Below are the substitution energy and maximum gap near the Fermi level of 13 point defects in crystals that contain boron, all calculated in GPAW 26.7.0 at the r2SCAN level.

```
crystal    crystal structure                      defect  substitution energy (eV)  max. gap near the Fermi level (eV)
CuBS2                  I-42d  Si-doped, cell of 32 atoms                       1.9                                1.87
AlGaBAs3                P3m1  Zn-doped, cell of 54 atoms                       0.7                                0.50
BN               zinc blende   P-doped, cell of 54 atoms                       7.1                                4.13
B6AsP5                    Cm   S-doped, cell of 24 atoms                       1.9                                1.19
SiB3                    Imma  Ge-doped, cell of 32 atoms                       3.4                                1.10
B4PN3                     Cm  Si-doped, cell of 32 atoms                       5.1                                0.51
BP               zinc blende  Hg-doped, cell of 54 atoms                       5.9                                0.66
B                       R-3m  Ge-doped, cell of 48 atoms                       4.7                                1.13
BPO4                     I-4  Ge-doped, cell of 30 atoms                       5.0                                3.84
Al3BAs2P2               P3m1  Si-doped, cell of 32 atoms                      -0.5                                0.66
B2PN                     R3m  Ge-doped, cell of 52 atoms                       6.0                                0.36
BAs              zinc blende  Bi-doped, cell of 54 atoms                       2.6                                1.30
AlBP2                   P3m1  Ge-doped, cell of 36 atoms                       0.2                                0.24
```

In this table, substitution energy and maximum gap near the Fermi level show no clear relation. The energies given are those of neutral defects, taking atoms from or giving them to the pure elements.